## Films with (100) faces: net spin moment per atom and density of states near the Fermi level

We calculated the net spin moment per atom and density of states near the Fermi level for 7 films with (100) faces using PBE in FLEUR, and the results are gathered in the table.

| crystal | crystal structure | film | net moment per atom (μB) | DOS within 0.2 eV of the Fermi level (states/eV per atom) |
|---|---|---|---|---|
| LiFeAs(100) | – | 8 Å, Li at the surface | 0.546 | 0.630 |
| LiCdFe2As2(100) | – | 8 Å, Cd at the surface | 0.627 | 0.672 |
| MnCuSb(100) | – | 8 Å, Mn at the surface | 1.279 | 0.777 |
| TiTa2VSi4(100) | – | 7 Å, V at the surface | 0.084 | 0.813 |
| FeNi3(100) | Pmmn | 8.1 Å | 1.202 | 1.089 |
| CoNi3Pt2(100) | C2/m | 19.2 Å | 0.773 | 1.346 |
| Ni3Pd2(100) | C2/m | 11.2 Å | 0.586 | 1.626 |

- Of all entries, Ni3Pd2(100) has the highest density of states near the Fermi level (1.626 states/eV per atom) and LiFeAs(100) has the lowest density of states near the Fermi level (0.630 states/eV per atom).
- If you sort the entries by net spin moment per atom, the density of states near the Fermi level does not follow any clear pattern.
- Averaged over the 3 crystals that contain nickel, the density of states near the Fermi level is 1.354 states/eV per atom, compared with 0.723 states/eV per atom for the rest.